For 10 crystals with the zinc-blende structure, we calculated the minimum direct gaps with HSE06+SOC, using the unnamed plane-wave code, and the results are collected in the table below. Before these calculations, the structures had been relaxed with PBE. The mean atomic mass is included for reference and is obtained from the formula alone, not from the calculations.

| crystal | minimum direct gap (eV) | mean atomic mass (u) |
|---|---|---|
| ZnTe | 1.80 | 96.49 |
| AlSb | 1.82 | 74.37 |
| ZnSe | 2.13 | 72.18 |
| TiGe | 0.68 | 60.25 |
| AlAs | 2.54 | 50.95 |
| SiGe | 2.18 | 50.36 |
| ZnS | 3.21 | 48.72 |
| ZnO | 2.30 | 40.69 |
| AlP | 3.99 | 28.98 |
| AlN | 5.32 | 20.49 |

There is a broad tendency for the mean atomic mass to be lower in crystals whose minimum direct gap is larger. The trend does not hold for AlSb and TiGe. Although the minimum direct gap of AlSb, 1.82 eV, is larger than that of TiGe, 0.68 eV, its mean atomic mass is higher, at 74.37 u against 60.25 u. Averaged over the 4 crystals that contain aluminium, the minimum direct gap is 3.42 eV, compared with 2.05 eV for the remaining ones. Along ZnO 2.30 eV, ZnS 3.21 eV, ZnSe 2.13 eV, ZnTe 1.80 eV, in which only one element changes down its group, the minimum direct gap follows no steady trend. The minimum direct gap ranges from 0.68 eV for TiGe up to 5.32 eV for AlN.